## Computed formation energy, minimum direct gap and lattice parameter a of crystals of space group Pm-3m that contain oxygen

We calculated the formation energy, minimum direct gap and lattice parameter a of 10 crystals of space group Pm-3m that contain oxygen with r2SCAN. The calculations were run in the unnamed plane-wave code, and the results are collected in the table below.

| crystal | formation energy (eV/atom) | minimum direct gap (eV) | a (Å) |
|---|---|---|---|
| Li8Te3O | -1.2051 | 2.130 | 6.0677 |
| Li8Se3O | -1.4454 | 2.992 | 5.6618 |
| Zr3HfO8 | -3.6981 | 3.878 | 5.0813 |
| Mg3ZnO4 | -2.6148 | 4.288 | 4.2228 |
| BaSr3O4 | -2.8823 | 2.932 | 5.2720 |
| Zr3TiO8 | -3.4958 | 2.040 | 5.0225 |
| Sr3CaO4 | -3.0024 | 3.823 | 5.0819 |
| Li8S3O | -1.5535 | 3.555 | 5.4338 |
| Sr3PbO4 | -2.5214 | 1.849 | 5.1695 |
| Zr3SnO8 | -3.1380 | 1.044 | 5.0885 |

- Among these crystals the lattice parameter a is largest for Li8Te3O and smallest for Mg3ZnO4, with values of 6.0677 Å and 4.2228 Å.
- The formation energy and the lattice parameter a tend to go together here. Where the formation energy is higher, the lattice parameter a is mostly larger as well.
- Mg3ZnO4 and Zr3SnO8 show an exception. The formation energy is higher for Mg3ZnO4 (-2.6148 eV/atom, against -3.1380 eV/atom for Zr3SnO8), yet the lattice parameter a of Mg3ZnO4 is smaller: 4.2228 Å against 5.0885 Å.